Below you will find 7 crystals of space group P-6m2 that contain oxygen, together with their densities of states near the Fermi level. These numbers were calculated using Quantum ESPRESSO and PBEsol. Note for beginners: the structures were not relaxed with the same method. That step was done beforehand with PBE. Bear in mind that the mean atomic mass needs no calculation of this kind, since it comes straight from the formula.

```json
[
  {"crystal": "ZnSnO2", "mean atomic mass (u)": 54, "DOS within 0.2 eV of the Fermi level (states/eV per atom)": 0.19},
  {"crystal": "Nb2CO", "mean atomic mass (u)": 53, "DOS within 0.2 eV of the Fermi level (states/eV per atom)": 0.13},
  {"crystal": "Na2NbAuO4", "mean atomic mass (u)": 50, "DOS within 0.2 eV of the Fermi level (states/eV per atom)": 0.16},
  {"crystal": "ZnCuO2", "mean atomic mass (u)": 40, "DOS within 0.2 eV of the Fermi level (states/eV per atom)": 0.52},
  {"crystal": "Na2NbCuO4", "mean atomic mass (u)": 33, "DOS within 0.2 eV of the Fermi level (states/eV per atom)": 0.21},
  {"crystal": "Na6GeO", "mean atomic mass (u)": 28, "DOS within 0.2 eV of the Fermi level (states/eV per atom)": 0.33},
  {"crystal": "Na6CO", "mean atomic mass (u)": 21, "DOS within 0.2 eV of the Fermi level (states/eV per atom)": 0.33}
]
```

There is a tendency here: the higher the density of states near the Fermi level, the lower the mean atomic mass. It does not hold for every pair. Compare ZnCuO2 with Na6GeO. Although ZnCuO2 has the higher density of states near the Fermi level of the two (0.52 states/eV per atom and 0.33 states/eV per atom), its mean atomic mass of 40 u is higher than the 28 u of Na6GeO.